Density and mean nearest-neighbour distance across crystals that contain titanium

Using PET-OMat-S as implemented in UPET, we obtain the density and mean nearest-neighbour distance of 19 crystals that contain titanium, shown in the table.

| crystal | structure | density (g/cm³) | mean nearest-neighbour distance (Å) |
|---|---|---|---|
| ZrTi2TaSi4 | Cmmm | 6.245 | 2.630 |
| TiAl3Ni2 | P4/mmm | 5.096 | 2.550 |
| HfTiO4 | Cm | 5.934 | 1.919 |
| Ti2WN3 | Immm | 9.074 | 2.111 |
| HfTi2TaN4 | P2/m | 10.150 | 2.172 |
| TiAl2Co4W | P4/mmm | 8.531 | 2.539 |
| ScTi2BiO6 | P4/mmm | 6.196 | 2.109 |
| Ti6Si2C | P-62m | 4.601 | 2.478 |
| Ti2TaNbAl4Ru8 | I4/mmm | 9.224 | 2.653 |
| TiTaWC3 | C2/m | 11.681 | 2.185 |
| Ti2CuRh | P4mm | 7.400 | 2.609 |
| Ti3PtSi3Ge | Pm | 6.363 | 2.557 |
| TiBe | CsCl type | 3.747 | 2.539 |
| TiCoCuPd | P4mm | 8.600 | 2.548 |
| TiW5N6 | C2/m | 13.521 | 2.059 |
| TiAl2BiO6 | R3 | 6.362 | 1.964 |
| TiAlPt2 | P4/mmm | 12.820 | 2.687 |
| TiMnCo2 | Heusler | 7.331 | 2.532 |
| Ti4Al4NiCu3 | Pm | 5.220 | 2.540 |

We find no clear connection between the density and the mean nearest-neighbour distance of these crystals. The largest mean nearest-neighbour distance belongs to TiAlPt2, with 2.687 Å. At the other end, the mean nearest-neighbour distance of HfTiO4 is smallest, with 1.919 Å. The mean nearest-neighbour distance separates Ti2WN3 (2.111 Å) clearly from Ti2TaNbAl4Ru8 (2.653 Å), even though their values of density are nearly equal at 9.074 g/cm³ and 9.224 g/cm³.